This entry gives distance to the site's neighbours and change in volume per atom for 7 point defects in crystals that contain selenium. The values come from r2SCAN+D3(BJ) calculations in VASP.

\begin{tabular}{lrrrr}
\hline
crystal & crystal structure & defect & mean distance to neighbours (Å) & change in volume (\%) \\
\hline
Ga2SeS & P-6m2 & 12.5\% P & 2.311 & -0.530 \\
Mo4Se5S3 & Cm & 20\% P & 2.388 & -2.344 \\
PtSnSe2S2 & P3m1 & Bi-doped, cell of 36 atoms & 2.717 & 0.618 \\
Nb4Se3S5 & P3m1 & 20\% Cl & 2.542 & -0.403 \\
WMoTe3Se & Pm & 8.33\% Bi & 2.865 & -0.286 \\
Mo2Se3S & P3m1 & 12.5\% Nb & 2.552 & 0.466 \\
NbSe2 & CdI2 type & 25\% Bi & 2.805 & 10.484 \\
\hline
\end{tabular}

NbSe2 with 25% Bi has the largest change in volume per atom in the table, 10.484 %. Mo4Se5S3 with 20% P has the smallest change in volume per atom, −2.344 %. Change in volume per atom and distance to the site's neighbours tend to rise together. Where the change in volume per atom is larger, the distance to the site's neighbours is mostly larger. Bi-doped PtSnSe2S2 goes against this: its change in volume per atom is larger than that of WMoTe3Se with 8.33% Bi (0.618 % against −0.286 %), yet its distance to the site's neighbours is smaller (2.717 Å against 2.865 Å).